### Density and volume per atom for a set of crystals of four elements

Using PET-MAD-S 1.6 in UPET, I worked out the density and volume per atom for 8 crystals of four elements, and these calculated values make up the table below. Unlike the other columns, the mean atomic mass comes straight from the formula rather than from the calculations.

\begin{tabular}{lrrrr}
\hline
crystal & structure & mean atomic mass (u) & density (g/cm³) & volume per atom (Å³) \\
\hline
KAs4IO6 & P6/mmm & 47 & 4.15 & 18.734 \\
SiGeSn2C4 & P-4m2 & 48 & 5.95 & 13.466 \\
YScIn2N4 & Pmm2 & 52 & 6.83 & 12.758 \\
ZnGeSeS & Pmm2 & 62 & 4.92 & 21.017 \\
YPb2PS6 & Fm-3m & 73 & 5.37 & 22.489 \\
Ta5NbV2C8 & P2/m & 75 & 11.67 & 10.636 \\
AlGa6InSb8 & F-43m & 96 & 5.35 & 29.746 \\
TaCo3Ru3W & P4mm & 106 & 13.50 & 12.987 \\
\hline
\end{tabular}

- On the whole, crystals with a higher density have a smaller volume per atom, although the pattern is not perfect.
- YPb2PS6 goes against this. Its density is higher than that of KAs4IO6 (5.37 g/cm³ against 4.15 g/cm³), yet its volume per atom is larger (22.489 Å³ against 18.734 Å³).
- The higher density of YPb2PS6 compared with KAs4IO6, despite its larger volume per atom, is explained by its heavier atoms: the mean atomic mass is 73 u for YPb2PS6 and 47 u for KAs4IO6. Since density is mean atomic mass over volume per atom, the heavier atoms more than make up for the extra space.
- Of the crystals in the table, AlGa6InSb8 has the largest volume per atom (29.746 Å³) and Ta5NbV2C8 has the smallest volume per atom (10.636 Å³).

These results do not show whether all of the crystals can be made in practice, and some of them have only been proposed on paper.